# Band gaps of crystals of space group I4/mmm

This table holds calculated band gaps for 7 crystals of space group I4/mmm. The method was evGW0@r2SCAN, and the program VASP. Structural relaxation had been carried out earlier with HSE06, not with the method of these calculations. The mean atomic mass requires no calculation of the kind described here. It is fixed by the formula.

<table>
<tr><th>crystal</th><th>band gap (eV)</th><th>mean atomic mass (u)</th></tr>
<tr><td>Ba4ZrHfTi2O12</td><td>3.93</td><td>55.3</td></tr>
<tr><td>Ca2PbO4</td><td>2.86</td><td>50.2</td></tr>
<tr><td>Ca2HfO4</td><td>5.43</td><td>46.1</td></tr>
<tr><td>Sc2InN3</td><td>1.52</td><td>41.1</td></tr>
<tr><td>Ca2SnO4</td><td>5.16</td><td>37.6</td></tr>
<tr><td>Ca2ZrO4</td><td>5.25</td><td>33.6</td></tr>
<tr><td>Sc2AlN3</td><td>1.15</td><td>26.5</td></tr>
</table>

The band gap ranges from 1.15 eV for Sc2AlN3 to 5.43 eV for Ca2HfO4. No clear connection between the mean atomic mass and the band gap is apparent in these data.